**Calculated formation energies of crystals of four elements**

The table lists the formation energies of 11 crystals of four elements, as calculated with PBEsol in VASP. Unlike the other columns, the mean atomic mass is not calculated but taken from the formula.

| crystal | structure | mean atomic mass (u) | formation energy (eV/atom) |
|---|---|---|---|
| MnFeC2O6 | R32 | 23 | -1.346 |
| YSc2AlN4 | Pmmm | 33 | -1.731 |
| Al4As2PN | Cm | 38 | -0.502 |
| WSiGe2O8 | Cmm2 | 40 | -1.968 |
| MgCo6Si2Ge4 | P-6m2 | 56 | -0.402 |
| WSi3Pb3O12 | R3 | 57 | -2.207 |
| FeGeSeS | Pmc2_1 | 60 | -0.046 |
| NiPd2Mo2Si4 | P3m1 | 64 | -0.087 |
| Cs2Cd2Br3F3 | R-3m | 79 | -1.816 |
| Cs2SnBr3Cl3 | Fmm2 | 81 | -1.500 |
| In4TeSeS2 | Fmm2 | 91 | -0.361 |

Among these crystals, the formation energy of FeGeSeS is the highest, at -0.046 eV/atom. That of WSi3Pb3O12 is the lowest, at -2.207 eV/atom. There is no clear tendency linking the formation energy to the mean atomic mass here. For MgCo6Si2Ge4 and WSi3Pb3O12, the mean atomic mass is nearly equal (56 u and 57 u), while the formation energy differs markedly (-0.402 eV/atom and -2.207 eV/atom).